# Calculated surface energy, band gap, mean nearest-neighbour distance and electron affinity of films that contain selenium

The table covers 9 films that contain selenium. Its columns give the surface energy, band gap, mean nearest-neighbour distance and electron affinity, as calculated with PBEsol in GPAW.

| crystal | crystal structure | film | surface energy (J/m²) | band gap (eV) | mean nearest-neighbour distance (Å) | electron affinity (eV) |
|---|---|---|---|---|---|---|
| Cd2TeSe(110) | Pmn2_1 | 8.0 Å | 0.53 | 1.060 | 2.585 | 4.4 |
| CaSeO4(001) | I4_1/a | 5.8 Å | 0.41 | 3.684 | 1.777 | 3.9 |
| Pb6SeS5(010) | C2/m | 12.6 Å | 0.39 | 0.896 | 2.758 | 3.6 |
| Zn2CdSeS2(100) | I-4m2 | 4.0 Å | 0.37 | 2.222 | 2.307 | 3.6 |
| Cd3Te2Se(100) | I-4m2 | 6.8 Å | 0.31 | 1.337 | 2.683 | 4.0 |
| GeSnSeS(11-20) | R3m | 8.0 Å | 0.28 | 0.746 | 2.527 | 4.0 |
| NbSeBr(001) | F-43m | 10.3 Å | 0.24 | 0.192 | 2.571 | 4.4 |
| Hg6Te5Se(010) | Cm | 13.7 Å | 0.19 | 0.270 | 2.729 | 4.6 |
| BaSeS3(001) | P2_1/m | 20.4 Å | 0.18 | 0.884 | 2.405 | 4.0 |

Most crystals with a larger band gap also show a higher surface energy. Compare Zn2CdSeS2(100) and Cd2TeSe(110). The band gap is 2.222 eV for Zn2CdSeS2(100) and 1.060 eV for Cd2TeSe(110). The surface energy is 0.37 J/m² for Zn2CdSeS2(100) and 0.53 J/m² for Cd2TeSe(110). So Zn2CdSeS2(100) has the larger band gap but the lower surface energy. The comparison of Cd3Te2Se(100) with Pb6SeS5(010) also runs against the tendency. The band gap of Cd3Te2Se(100) is 1.337 eV, and that of Pb6SeS5(010) is 0.896 eV. The surface energy of Cd3Te2Se(100), however, is lower, at 0.31 J/m² compared with 0.39 J/m². The band gap is almost equal for Pb6SeS5(010) (0.896 eV) and BaSeS3(001) (0.884 eV). The surface energy is not: 0.39 J/m² against 0.18 J/m². Of the crystals in the table, CaSeO4(001) has the largest band gap, at 3.684 eV. NbSeBr(001) has the smallest, at 0.192 eV.